**Minimum direct gaps in crystals that contain zinc, computed values**

For 17 crystals that contain zinc, minimum direct gaps were computed using HSE06 in VASP 6.6.1, and the results are collected below. The crystal structures were relaxed beforehand with PBE. The mean atomic mass is not a calculated result. It follows directly from the formula.

| crystal | structure | minimum direct gap (eV) | mean atomic mass (u) |
|---|---|---|---|
| Zn2Cd2HgSe5 | P3m1 | 0.929 | 95 |
| ZnIn2Se4 | I-4 | 1.839 | 87 |
| Y2ZnSe4 | spinel | 1.137 | 80 |
| SrZn2As2 | P-3m1 | 1.096 | 74 |
| Zn2TeS | P-4m2 | 1.836 | 73 |
| Zn4CdTe2S3 | R3m | 1.252 | 73 |
| ZnSnSeC | I2_12_12_1 | 0.876 | 69 |
| Sr2ZnP2 | Ibam | 1.748 | 61 |
| Zn2SeS | P-4m2 | 2.648 | 60 |
| MgZn3Cd2O6 | P3m1 | 1.437 | 45 |
| ZnGeO3 | C2/c | 3.997 | 37 |
| Zn2As2O7 | C2/m | 3.979 | 36 |
| ZnF2 | fluorite | 6.545 | 34 |
| MgZnO2 | P4/mmm | 4.327 | 30 |
| Zn2P2O7 | C2/m | 6.070 | 28 |
| Mg2ZnO3 | P-3m1 | 4.756 | 27 |
| ZnAl2O4 | spinel | 5.681 | 26 |

Between ZnSnSeC (0.876 eV) and ZnF2 (6.545 eV) lies the whole spread of minimum direct gap in this table. The mean atomic mass mostly runs against the minimum direct gap here, with some exceptions. Compare ZnIn2Se4 with ZnSnSeC. The minimum direct gap of ZnIn2Se4 is 1.839 eV, that of ZnSnSeC 0.876 eV, and yet the mean atomic mass of ZnIn2Se4 (87 u) is higher than that of ZnSnSeC (69 u). Splitting the table, the 7 crystals that contain oxygen give a mean minimum direct gap of 4.321 eV, and the remaining ones 1.991 eV.